### Crystals of space group P4/mmm that contain phosphorus: density and lattice parameter a

Below are density and lattice parameter a for 8 crystals of space group P4/mmm that contain phosphorus. The values come from WC calculations run in GPAW 26.7.0.

| crystal | density (g/cm³) | a (Å) |
|---|---|---|
| In2SbP | 6.58 | 4.0920 |
| Ga2SbP | 6.00 | 3.8594 |
| CuSnPF | 5.70 | 3.8894 |
| CsZn4P3 | 4.89 | 4.0261 |
| Al2SbP | 4.33 | 3.8305 |
| SrCa2PN | 3.20 | 4.6976 |
| Ca2MgPN | 2.70 | 4.7253 |
| Na2Mg3P2S | 2.34 | 3.8545 |

Across these crystals, lattice parameter a does not follow density in any clear way.